Here are 11 crystals of space group P3m1 that contain germanium. For each one the table gives the formation energy, lattice parameter a and density. These are calculated values, from SCAN runs in VASP.

| crystal | formation energy (eV/atom) | a (Å) | density (g/cm³) |
|---|---|---|---|
| GeSn2Pb3 | 0.11 | 4.6443 | 7.2 |
| SrAlGeH | −0.60 | 4.2379 | 4.0 |
| Ge7Pb | 0.11 | 4.1099 | 5.9 |
| GePb2C | 1.00 | 4.0979 | 8.3 |
| SiGe7 | 0.02 | 3.9846 | 4.9 |
| SiGe | 0.04 | 3.9160 | 3.9 |
| Ge2Pb5C3 | 1.10 | 3.7704 | 8.5 |
| Ge2Sn5C3 | 0.69 | 3.5999 | 6.1 |
| ZrWGe | 0.10 | 3.3517 | 10.4 |
| TaNbGe | −0.01 | 3.3485 | 10.7 |
| Si5Ge2C3 | 0.15 | 3.0579 | 3.9 |

The density says little about the lattice parameter a here. The two do not follow each other in any clear way. Take the averages. The 4 crystals that contain lead come to 4.1556 Å in lattice parameter a, and the rest to 3.6424 Å.